## Results for crystals of the NiAs type: lattice parameter c, mean nearest-neighbour distance, minimum optical phonon frequency and maximum zone-centre phonon frequency without LO shift

For 10 crystals of the NiAs type, I calculated the lattice parameter c, mean nearest-neighbour distance, minimum optical phonon frequency and maximum zone-centre phonon frequency without LO shift with PBE, using CP2K. The values are collected below.

| crystal | c (Å) | mean nearest-neighbour distance (Å) | min. optical phonon at Γ (cm⁻¹) | max. phonon at Γ, no LO shift (cm⁻¹) |
|---|---|---|---|---|
| PbTe | 7.99 | 3.308 | -37 | 101 |
| NbP | 6.34 | 2.545 | 152 | 382 |
| CdAu | 5.48 | 2.816 | 76 | 165 |
| ZnPt | 5.51 | 2.601 | 43 | 194 |
| ScTe | 6.94 | 2.951 | 117 | 218 |
| FePd | 8.71 | 2.689 | 61 | 228 |
| PtPb | 5.57 | 2.844 | 70 | 154 |
| LiAu | 5.43 | 2.691 | 76 | 333 |
| PtBi | 5.57 | 2.857 | 68 | 161 |
| NbAs | 7.06 | 2.644 | 181 | 248 |

On the whole, the mean nearest-neighbour distance runs against the maximum zone-centre phonon frequency without LO shift: where the maximum zone-centre phonon frequency without LO shift is higher, the mean nearest-neighbour distance is usually smaller. An exception is LiAu: its maximum zone-centre phonon frequency without LO shift (333 cm⁻¹) is higher than that of ZnPt (194 cm⁻¹), yet its mean nearest-neighbour distance (2.691 Å) is larger than that of ZnPt (2.601 Å). A comparison of ScTe with CdAu also runs against the trend. With 218 cm⁻¹ against 165 cm⁻¹, ScTe has the higher maximum zone-centre phonon frequency without LO shift, but its mean nearest-neighbour distance of 2.951 Å is larger than that of CdAu, which is 2.816 Å. Please keep in mind that imaginary phonon frequencies are listed here as negative numbers. Where such a value appears, the structure is not stable in this form.